## Calculated minimum direct gaps for crystals of two elements

We calculate the minimum direct gaps of 7 crystals of two elements with revPBE+D3, running GPAW, and collect the results in this table. We take the crystal structures from relaxations carried out with PBEsol. The formula alone fixes the mean atomic mass, so this column is not a calculated result.

| crystal | structure | minimum direct gap (eV) | mean atomic mass (u) |
|---|---|---|---|
| CdS | wurtzite | 1.340 | 72 |
| SnO2 | C2 | 2.493 | 50 |
| ZnTe | P6_3mc | 1.454 | 96 |
| CdTe | zinc blende | 0.891 | 120 |
| MgTe | P6_3mc | 2.642 | 76 |
| CdTe | P6_3mc | 0.882 | 120 |
| BeO | P4_2/mnm | 7.357 | 13 |

At 7.357 eV, the minimum direct gap of BeO is the largest in the table. CdTe (P6_3mc) sits at the other end with 0.882 eV. As a rule, though not without exceptions, the minimum direct gap is smaller where the mean atomic mass is higher. Compare ZnTe with CdS: ZnTe has a higher mean atomic mass (96 u against 72 u), and still its minimum direct gap is larger (1.454 eV against 1.340 eV).